Calculations with optB88-vdW in CP2K were carried out for 14 crystals of space group R3m that contain arsenic. The resulting lattice parameter a and minimum direct gap are summarized in the table.

\begin{tabular}{lrr}
\hline
crystal & a (Å) & minimum direct gap (eV) \\
\hline
Ga2B3As5 & 3.6810 & 0.273 \\
GaInAsCl & 4.0781 & 1.170 \\
AlGa4As5 & 4.0811 & 0.167 \\
Al6GaSbAs6 & 4.1104 & 0.234 \\
ZnBiAsSe & 4.1080 & 0.582 \\
Al6GaAs6P & 4.0346 & 1.324 \\
ScInAsCl & 4.1097 & 1.590 \\
SrPbAsI & 4.4663 & 1.489 \\
Al2SbAs & 4.2344 & 0.449 \\
AlInAsP & 4.1216 & 0.476 \\
AlInAsCl & 4.0696 & 1.510 \\
ScZnAsSe & 4.1899 & 1.624 \\
Al3In2As3P2 & 4.1162 & 0.636 \\
Al3Ga2As5 & 4.0689 & 0.742 \\
\hline
\end{tabular}

- A clear correlation between minimum direct gap and lattice parameter a is not found in the present data.
- The lattice parameter a is largest for SrPbAsI (4.4663 Å) and smallest for Ga2B3As5 (3.6810 Å).
- When the table is divided into the 6 crystals that contain gallium and the others, mean lattice parameters a of 4.0090 Å and 4.1770 Å are found, respectively.